**Crystals of space group I4_1/a that contain sulfur: effective electron mass and lattice parameter c**

The table holds calculated effective electron mass and lattice parameter c. It covers 7 crystals of space group I4_1/a that contain sulfur. The method is PBEsol, and the program is VASP.

```
crystal	electron mass (mₑ)	c (Å)
BaMoS4	1.48	16.24
BaWS4	1.30	16.14
CaSO4	1.14	11.55
SrWS4	0.88	15.47
SrMoS4	0.86	15.52
CaMoS4	0.85	14.86
KTcS4	0.69	17.11
```

Sorting by lattice parameter c gives no clear order in effective electron mass. The lattice parameter c ranges from 11.55 Å for CaSO4 to 17.11 Å for KTcS4. In CaMoS4 14.86 Å, SrMoS4 15.52 Å, BaMoS4 16.24 Å, one element goes down its group of the periodic table. The lattice parameter c increases steadily along the series.